### Calculated outward shift of the neighbours and defect formation energy for tungsten vacancies

The table lists the outward shift of the neighbours and defect formation energy of 11 tungsten vacancies, all calculated with MACE-MPA-0 in MACE.

| crystal | crystal structure | defect | mean outward shift of neighbours (Å) | defect formation energy (eV) |
|---|---|---|---|---|
| W2B | I4/mcm | W vacancy, cell of 23 atoms | −0.034 | 2.94 |
| Cr2WSi6 | C222 | W vacancy, cell of 35 atoms | −0.081 | 2.60 |
| Co3W | P6_3/mmc | W vacancy, cell of 23 atoms | −0.029 | 3.32 |
| WSe2 | – | W vacancy, sheet, cell of 35 atoms | −0.073 | 2.77 |
| WP | WC type | W vacancy, cell of 35 atoms | −0.072 | 1.01 |
| WMoN2 | Pmm2 | W vacancy, cell of 31 atoms | 0.033 | 0.08 |
| CuW | P4/mmm | W vacancy, −3% biaxial strain in the (001) plane, cell of 31 atoms | −0.053 | 0.22 |
| WMoSi4 | Cmmm | W vacancy, cell of 35 atoms | −0.022 | 2.95 |
| WMo | Imma | W vacancy, cell of 35 atoms | −0.017 | 3.11 |
| W2SiGe | Pmm2 | W vacancy (next to 2 Ge and 4 Si), cell of 31 atoms | −0.126 | 0.61 |
| ReW2MoS8 | – | W vacancy, sheet, cell of 35 atoms | −0.071 | 4.08 |

We find the largest outward shift of the neighbours for the W vacancy in WMoN2, at 0.033 Å, and the smallest outward shift of the neighbours for the W vacancy in W2SiGe, at −0.126 Å. The outward shift of the neighbours does not follow the defect formation energy in any clear way across these crystals. Splitting the table, we find a mean outward shift of the neighbours of −0.019 Å among the 4 crystals that contain molybdenum and −0.067 Å among the remaining ones. We treat the defects as neutral and take the pure elements as the source and sink of exchanged atoms.